The table below lists the elastic constant C13, bulk modulus and volume per atom of 12 crystals of space group P3m1, calculated with SevenNet-0 in SevenNet 0.13.0.

```
crystal    C13 (GPa)  bulk modulus (GPa)  volume per atom (Å³)
Pb6TeSe5           9                  27                  38.6
KAlTe2            10                  18                  39.7
In3TlAs4          31                  42                  30.4
In3TlP4           35                  54                  27.1
Ge11C             44                  56                  21.4
Si3Ge2Sn          44                  62                  23.5
ScAgS2            49                  62                  21.1
Si3SnC2           53                  71                  15.6
NiAg2Pt           90                 144                  15.6
Al3NiCu           92                 127                  14.4
Al6CoPt3         101                 134                  15.7
Ti2NbAlC2        112                 167                  13.1
```

No crystal in the table exceeds the elastic constant C13 of Ti2NbAlC2, which is 112 GPa, and none falls below that of Pb6TeSe5, which is 9 GPa. As a rule, the crystals whose bulk modulus is higher are also those whose elastic constant C13 is higher. The tendency is not without exceptions. Not every pair follows the trend, however. Pb6TeSe5 has a higher bulk modulus than KAlTe2, with 27 GPa compared with 18 GPa, but its elastic constant C13 of 9 GPa is lower than the 10 GPa of KAlTe2. The mean elastic constant C13 is 79 GPa for the 4 crystals that contain aluminium and 44 GPa for all other crystals in the table.